## Crystals of space group R3m that contain nitrogen: minimum optical phonon frequency, elastic constant C33, density and estimated Vickers hardness

In this experiment 12 crystals of space group R3m that contain nitrogen were calculated with PBEsol in VASP, and their minimum optical phonon frequency, elastic constant C33, density and estimated Vickers hardness are set out below.

\begin{tabular}{lrrrr}
\hline
crystal & min. optical phonon at Γ (cm⁻¹) & C33 (GPa) & density (g/cm³) & estimated Vickers hardness (GPa) \\
\hline
In2PN & 60 & 171 & 5.657 & 4.7 \\
Al4As2PN & 54 & 188 & 3.321 & 4.7 \\
AlGa3P3N & 107 & 208 & 4.057 & 8.3 \\
Al4P3N & 78 & 213 & 2.509 & 6.7 \\
Ga2PN & 95 & 250 & 4.926 & 8.6 \\
GaInN2 & 103 & 319 & 6.582 & 10.6 \\
Ga3In2N5 & 58 & 337 & 6.509 & 11.1 \\
Al4PN3 & 95 & 343 & 3.036 & 10.0 \\
GeSn2N4 & 97 & 387 & 7.150 & 16.5 \\
Ge2SnN4 & 122 & 431 & 6.858 & 18.9 \\
B2PN & 289 & 614 & 3.175 & 27.9 \\
GaBN2 & 260 & 661 & 5.264 & 20.3 \\
\hline
\end{tabular}

For the 4 crystals that contain aluminium, the mean estimated Vickers hardness comes to 7.4 GPa. The remaining crystals average 14.8 GPa. Sorting the table by elastic constant C33 shows the estimated Vickers hardness increasing for the most part. An exception is Al4P3N: its elastic constant C33 is higher than that of AlGa3P3N (213 GPa against 208 GPa), yet its estimated Vickers hardness is lower (6.7 GPa against 8.3 GPa).